Calculated electron affinity, ionisation energy and minimum direct gap of films that contain germanium

Collected here are the electron affinity, ionisation energy and minimum direct gap of 11 films that contain germanium, as obtained from PBEsol calculations in SIESTA. Structural relaxation had already been done with PBE, and the calculations use those structures.

| crystal | crystal structure | film | electron affinity (eV) | ionisation energy (eV) | minimum direct gap (eV) |
|---|---|---|---|---|---|
| GeSnO4(010) | P2_1/c | 4.7 Å | 6.234 | 8.07 | 1.84 |
| Si3Ge(100) | C2 | 10.1 Å, H-capped | 3.853 | 4.18 | 0.33 |
| Al4GeO8(001) | C2/m | 22.9 Å | 4.925 | 6.71 | 1.78 |
| BeGeAs2(11-20) | R3m | 9.7 Å | 4.836 | 5.07 | 0.23 |
| Ge2Sn(11-20) | P3m1 | 8.6 Å, H-capped | 3.777 | 4.45 | 0.67 |
| Ge2SiN4(010) | P2_1/m | 4.6 Å | 5.513 | 5.97 | 0.48 |
| ZrGeO4(100) | I-4m2 | 3.9 Å | 4.647 | 7.66 | 3.18 |
| GeSn(110) | zinc blende | 6.6 Å, H-capped | 3.651 | 4.61 | 1.04 |
| HfGeO4(001) | I4_1/a | 10.6 Å | 3.940 | 7.40 | 3.66 |
| SiGeO4(010) | Cmmm | 6.2 Å | 5.860 | 8.03 | 2.17 |
| In2Ge2O7(110) | C2/m | 5.3 Å | 5.810 | 7.21 | 1.49 |

The ionisation energy spans from 4.18 eV for Si3Ge(100) up to 8.07 eV for GeSnO4(010). Where the ionisation energy is higher, the minimum direct gap is mostly larger too. Against this trend, GeSnO4(010) has a higher ionisation energy than HfGeO4(001) (8.07 eV and 7.40 eV), but a minimum direct gap that is smaller, 1.84 eV as opposed to 3.66 eV.